Using PBE+D3(BJ) calculations run in VASP, the volume per atom, formation energy and density were determined for 7 crystals of space group Cm. The results are shown below.

```
crystal,volume per atom (Å³),formation energy (eV/atom),density (g/cm³)
Si2Se3S,26.287,-0.467,3.423
Sn3SeS5,23.077,-0.498,4.760
TiWMoS6,17.390,-1.047,5.517
Ti2W2SeS7,18.136,-1.008,5.851
Mo4Se3S5,18.151,-0.880,5.954
Bi2Sb4Te8Se,31.644,-0.173,7.013
W4Se3S5,18.262,-0.796,8.582
```

The volume per atom and the formation energy place the crystals in identical order, with no exception. Separating the table into the 3 crystals that contain tungsten and the rest gives mean values of the volume per atom of 17.929 Å³ and 24.790 Å³ respectively.